# Calculated defect formation energy, outward shift of the neighbours and maximum shift of a host atom for point defects in crystals that contain platinum

The values of defect formation energy, outward shift of the neighbours and maximum shift of a host atom below were calculated, not measured. They cover 9 point defects in crystals that contain platinum and were obtained with PET-MAD-S 1.6 in UPET.

| crystal | crystal structure | defect | defect formation energy (eV) | mean outward shift of neighbours (Å) | max. shift of a host atom (Å) |
|---|---|---|---|---|---|
| PdPtIr2Si4 | Pm | Pt vacancy, cell of 31 atoms | 2.4 | -0.077 | 0.277 |
| ZrHfPtS6 | – | Hf vacancy, sheet, cell of 35 atoms | 9.5 | 0.080 | 0.281 |
| LuPtBi | half-Heusler | Lu vacancy, cell of 23 atoms | 3.7 | 0.105 | 0.105 |
| Zr3TiPt4Si4 | Pm | Ti-on-Zr antisite (next to 6 Pt, 5 Si, 2 Ti and 2 Zr), cell of 24 atoms | 0.5 | -0.022 | 0.059 |
| SrPtSb | P-6m2 | Sb vacancy, +0.75% biaxial strain in the (0001) plane, cell of 23 atoms | 2.9 | 0.233 | 0.233 |
| PtS | P4_2/mmc | S vacancy, −0.75% biaxial strain in the (001) plane, cell of 31 atoms | 4.4 | -0.117 | 0.135 |
| ZnPt3 | Cu3Au type | Pt-on-Zn antisite, cell of 32 atoms | -0.1 | 0.023 | 0.023 |
| LiIn2Pt | Heusler | Li vacancy, cell of 31 atoms | 0.3 | -0.083 | 0.083 |
| Pd2Pt | P-3m1 | Pd vacancy (next to 9 Pd and 3 Pt), cell of 23 atoms | 1.3 | -0.029 | 0.064 |

- As a tendency, a larger maximum shift of a host atom goes with a higher defect formation energy.
- One exception involves the Pt vacancy in PdPtIr2Si4 and the Lu vacancy in LuPtBi. Of the two, the Pt vacancy in PdPtIr2Si4 has the larger maximum shift of a host atom, 0.277 Å to 0.105 Å. Its defect formation energy, at 2.4 eV, is lower than the 3.7 eV of the Lu vacancy in LuPtBi.
- The Hf vacancy in ZrHfPtS6 has the largest maximum shift of a host atom in the table, at 0.281 Å. The Pt-on-Zn antisite in ZnPt3 has the smallest, at 0.023 Å.

Defects here are neutral. Atoms added or removed are exchanged with the pure elements.